Mean nearest-neighbour distance, effective hole mass and minimum direct gap of sheets that contain tungsten

I calculated the mean nearest-neighbour distance, effective hole mass and minimum direct gap of 10 sheets that contain tungsten with rev-vdW-DF2, using VASP 6.6.1, and collected the results in the table below.

```
crystal          form  mean nearest-neighbour distance (Å)  hole mass (mₑ)  minimum direct gap (eV)
W2Te3Se      2 layers                                2.643           0.438                    1.060
WMoTe4   single layer                                2.730           0.553                    1.111
W2TeSe3  single layer                                2.574           0.475                    1.448
WSeS         4 layers                                2.462           0.731                    1.698
WMo3O12      2 layers                                1.805           1.218                    2.091
WMoO6    single layer                                1.787           1.201                    2.143
WMoSeS3  single layer                                2.428           0.530                    1.745
W3Se2S4      2 layers                                2.443           1.251                    1.294
WTe2         2 layers                                2.735           0.415                    1.067
W2TeS3   single layer                                2.464           0.522                    1.607
```

I find the largest effective hole mass for W3Se2S4 (1.251 mₑ) and the smallest effective hole mass for WTe2 (0.415 mₑ). The effective hole mass and the mean nearest-neighbour distance tend to run against each other: where the effective hole mass is larger, the mean nearest-neighbour distance is mostly smaller. WMoTe4 has a larger effective hole mass than W2TeSe3 (0.553 mₑ against 0.475 mₑ), yet its mean nearest-neighbour distance is larger (2.730 Å against 2.574 Å).